Computed minimum direct gap and refractive index across crystals that contain oxygen

The table below lists the minimum direct gap and refractive index of 9 crystals that contain oxygen. I calculate all values with r2SCAN+D4 in the unnamed plane-wave code. For the structures, I rely on relaxations done with r2SCAN before the present calculations.

\begin{tabular}{lrr}
\hline
crystal & minimum direct gap (eV) & long-wavelength refractive index \\
\hline
MgZn4O5 (C2/m) & 2.412 & 2.1 \\
MgZnO2 (P3m1) & 3.002 & 1.9 \\
BiBrO (Pnma) & 3.307 & 2.4 \\
AlAgO2 (R-3m) & 3.376 & 2.3 \\
Ga2O3 (R-3c) & 3.812 & 2.0 \\
Lu2O3 (C2/m) & 4.386 & 2.0 \\
Mg5Zn2O7 (C2/m) & 4.476 & 1.9 \\
Al2O3 (C2/m) & 5.880 & 1.7 \\
AlPO4 (I-4) & 6.500 & 1.4 \\
\hline
\end{tabular}

BiBrO has the highest refractive index in the table, 2.4, and AlPO4 the lowest, 1.4. Crystals with a higher refractive index mostly have a smaller minimum direct gap, though not without exception. BiBrO and MgZn4O5 go against this: BiBrO has the higher refractive index (2.4 against 2.1), yet its minimum direct gap is larger, 3.307 eV against 2.412 eV.